**Computed values: bulk modulus and lattice parameter a of crystals of space group Fmm2 that contain phosphorus**

Below are the bulk modulus and lattice parameter a of 6 crystals of space group Fmm2 that contain phosphorus. We calculated them with PBEsol, using VASP.

| crystal | bulk modulus (GPa) | a (Å) |
|---|---|---|
| Al2B2P3N | 138 | 6.5680 |
| AlGaIn2As2P2 | 69 | 8.1161 |
| Ga3InSb2P2 | 61 | 8.2732 |
| In2CdSnAs2P2 | 60 | 8.4678 |
| GaIn3Sb2P2 | 55 | 8.5610 |
| Mg6SbAs2P | 46 | 8.6806 |

Mg6SbAs2P has the largest lattice parameter a in the table, at 8.6806 Å. Al2B2P3N has the smallest lattice parameter a, at 6.5680 Å. The order by bulk modulus is the exact reverse of the order by lattice parameter a here. Split the table in two. The 3 crystals that contain antimony have a mean lattice parameter a of 8.5049 Å. The others have a mean of 7.7173 Å.